**Results for point defects in crystals that contain aluminium: maximum shift of a host atom and defect formation energy**

The table lists 12 point defects in crystals that contain aluminium with their maximum shift of a host atom and defect formation energy, all calculated with PET-MAD-S 1.6 in UPET.

```json
[
  {"crystal": "AlGa2SbAs2", "crystal structure": "P3m1", "defect": "Al interstitial, cell of 25 atoms", "max. shift of a host atom (Å)": 2.5, "defect formation energy (eV)": 2.2},
  {"crystal": "Al", "crystal structure": "hcp", "defect": "Al interstitial, cell of 49 atoms", "max. shift of a host atom (Å)": 1.4, "defect formation energy (eV)": 2.8},
  {"crystal": "Al2BiSb", "crystal structure": "P-4m2", "defect": "Bi vacancy, cell of 31 atoms", "max. shift of a host atom (Å)": 0.8, "defect formation energy (eV)": 3.2},
  {"crystal": "Al2Ga2AsN3", "crystal structure": "P3m1", "defect": "Ga vacancy (next to 4 N), cell of 31 atoms", "max. shift of a host atom (Å)": 0.8, "defect formation energy (eV)": 2.5},
  {"crystal": "GaAlSb2", "crystal structure": "Cm", "defect": "Ga vacancy, −1% biaxial strain in the (11-20) plane, cell of 31 atoms", "max. shift of a host atom (Å)": 0.3, "defect formation energy (eV)": 2.5},
  {"crystal": "Al3PN2", "crystal structure": "P3m1", "defect": "H interstitial, cell of 25 atoms", "max. shift of a host atom (Å)": 0.2, "defect formation energy (eV)": 0.9},
  {"crystal": "CaAl2", "crystal structure": "cubic Laves", "defect": "Al-on-Ca antisite, cell of 24 atoms", "max. shift of a host atom (Å)": 0.1, "defect formation energy (eV)": 0.7},
  {"crystal": "NbAl10Mo", "crystal structure": "P312", "defect": "Nb-on-Al antisite (site 1 of 5), cell of 36 atoms", "max. shift of a host atom (Å)": 0.1, "defect formation energy (eV)": 0.1},
  {"crystal": "TaNbAl6", "crystal structure": "C2/m", "defect": "Ta-on-Al antisite (next to 8 Al, 2 Nb and 2 Ta), cell of 24 atoms", "max. shift of a host atom (Å)": 0.1, "defect formation energy (eV)": 1.1},
  {"crystal": "Ti3TaAl8", "crystal structure": "Cm", "defect": "H interstitial, cell of 25 atoms", "max. shift of a host atom (Å)": 0.1, "defect formation energy (eV)": 0.3},
  {"crystal": "MgAl2Ir", "crystal structure": "Heusler", "defect": "Mg-on-Al antisite, cell of 32 atoms", "max. shift of a host atom (Å)": 0.1, "defect formation energy (eV)": 0.4},
  {"crystal": "Al2Cu", "crystal structure": "I4/mcm", "defect": "Cu vacancy, cell of 23 atoms", "max. shift of a host atom (Å)": 0.1, "defect formation energy (eV)": 0.7}
]
```

Crystals with a higher defect formation energy mostly have a larger maximum shift of a host atom as well, though not in every case. One case against the tendency: the Bi vacancy in Al2BiSb has a defect formation energy of 3.2 eV and the Al interstitial in AlGa2SbAs2 one of 2.2 eV, but the maximum shift of a host atom of the Bi vacancy in Al2BiSb (0.8 Å) is smaller than that of the Al interstitial in AlGa2SbAs2 (2.5 Å). The highest defect formation energy in the set belongs to the Bi vacancy in Al2BiSb at 3.2 eV, the lowest to the Nb-on-Al antisite in NbAl10Mo at 0.1 eV. The mean defect formation energy is 2.6 eV for the 3 crystals that contain antimony and 1.1 eV for those that do not. The energies listed are for neutral defects, where atoms are exchanged with the pure elements.